This table collects our SevenNet-l3i5 results for the maximum zone-centre phonon frequency without LO shift, minimum optical phonon frequency and mean nearest-neighbour distance of 8 crystals of space group P-6m2. We run all calculations in SevenNet.

```
crystal    max. phonon at Γ, no LO shift (cm⁻¹)  min. optical phonon at Γ (cm⁻¹)  mean nearest-neighbour distance (Å)
Na2TaZnO4                                 805.9                            36.66                               2.0449
Na2VZnO4                                  737.6                            51.79                               1.9806
Na2NbZnO4                                 737.2                            40.43                               2.0508
CsAl2AgO4                                 642.0                           -63.27                               2.0992
Al3Cu3Ag2                                 377.6                          -110.38                               2.5244
BaSrV2S6                                  344.9                          -177.09                               2.5695
CrNi3                                     313.4                            93.07                               2.4904
BaNa4CS                                   270.6                            32.59                               2.7294
```

Crystals with a higher maximum zone-centre phonon frequency without LO shift mostly have a smaller mean nearest-neighbour distance. Na2TaZnO4 and Na2VZnO4 go against this tendency. The maximum zone-centre phonon frequency without LO shift of Na2TaZnO4 is higher (805.9 cm⁻¹ against 737.6 cm⁻¹), yet its mean nearest-neighbour distance is larger (2.0449 Å against 1.9806 Å). Down one group, the mean nearest-neighbour distance follows no single direction: Na2VZnO4 1.9806 Å, Na2NbZnO4 2.0508 Å, Na2TaZnO4 2.0449 Å. Where the phonon table shows a negative frequency, we read it as an imaginary one. It indicates that the structure, in this form, is not stable.